**Volume per atom, density and minimum direct gap of crystals that contain copper**

For 12 crystals that contain copper, we calculated the volume per atom, density and minimum direct gap using PBEsol as implemented in Quantum ESPRESSO, and the results are collected here. The mean atomic mass comes from the formula alone and needs no calculation.

```json
[
  {"crystal": "BaCuTeF", "structure": "P4/nmm", "volume per atom (Å³)": 22.21, "mean atomic mass (u)": 87, "density (g/cm³)": 6.495, "minimum direct gap (eV)": 0.815},
  {"crystal": "Tl3Cu5O4", "structure": "C2", "volume per atom (Å³)": 17.36, "mean atomic mass (u)": 83, "density (g/cm³)": 7.933, "minimum direct gap (eV)": 0.880},
  {"crystal": "SrCuTeF", "structure": "P4/nmm", "volume per atom (Å³)": 19.98, "mean atomic mass (u)": 74, "density (g/cm³)": 6.187, "minimum direct gap (eV)": 1.404},
  {"crystal": "GaCu2BSe4", "structure": "I-4", "volume per atom (Å³)": 18.91, "mean atomic mass (u)": 65, "density (g/cm³)": 5.746, "minimum direct gap (eV)": 0.915},
  {"crystal": "YCuSO", "structure": "P-6m2", "volume per atom (Å³)": 20.50, "mean atomic mass (u)": 50, "density (g/cm³)": 4.060, "minimum direct gap (eV)": 1.504},
  {"crystal": "YCuO2", "structure": "P6_3/mmc", "volume per atom (Å³)": 15.04, "mean atomic mass (u)": 46, "density (g/cm³)": 5.091, "minimum direct gap (eV)": 2.735},
  {"crystal": "Na2LiCuSe2", "structure": "P-6m2", "volume per atom (Å³)": 19.60, "mean atomic mass (u)": 46, "density (g/cm³)": 3.874, "minimum direct gap (eV)": 0.279},
  {"crystal": "InCuF4", "structure": "C2/m", "volume per atom (Å³)": 14.04, "mean atomic mass (u)": 42, "density (g/cm³)": 5.014, "minimum direct gap (eV)": 0.212},
  {"crystal": "YAl2Cu3O6", "structure": "C2/m", "volume per atom (Å³)": 11.43, "mean atomic mass (u)": 36, "density (g/cm³)": 5.200, "minimum direct gap (eV)": 2.014},
  {"crystal": "ScAlCu2O4", "structure": "P2/m", "volume per atom (Å³)": 11.21, "mean atomic mass (u)": 33, "density (g/cm³)": 4.869, "minimum direct gap (eV)": 2.020},
  {"crystal": "Li2CuCl3", "structure": "P-3m1", "volume per atom (Å³)": 16.04, "mean atomic mass (u)": 31, "density (g/cm³)": 3.171, "minimum direct gap (eV)": 2.489},
  {"crystal": "NaCuO2", "structure": "Cmc2_1", "volume per atom (Å³)": 11.93, "mean atomic mass (u)": 30, "density (g/cm³)": 4.124, "minimum direct gap (eV)": 1.478}
]
```

At the two ends of the density range sit Tl3Cu5O4, with 7.933 g/cm³, and Li2CuCl3, with 3.171 g/cm³. Crystals with a higher mean atomic mass tend to have a higher density as well. For YCuSO and YAl2Cu3O6 the pattern is reversed: YCuSO leads in mean atomic mass (50 u against 36 u), yet its density is lower (4.060 g/cm³ against 5.200 g/cm³). YCuSO has heavier atoms than YAl2Cu3O6, yet it is less dense. The reason is the volume per atom, 20.50 Å³ for YCuSO against 11.43 Å³ for YAl2Cu3O6.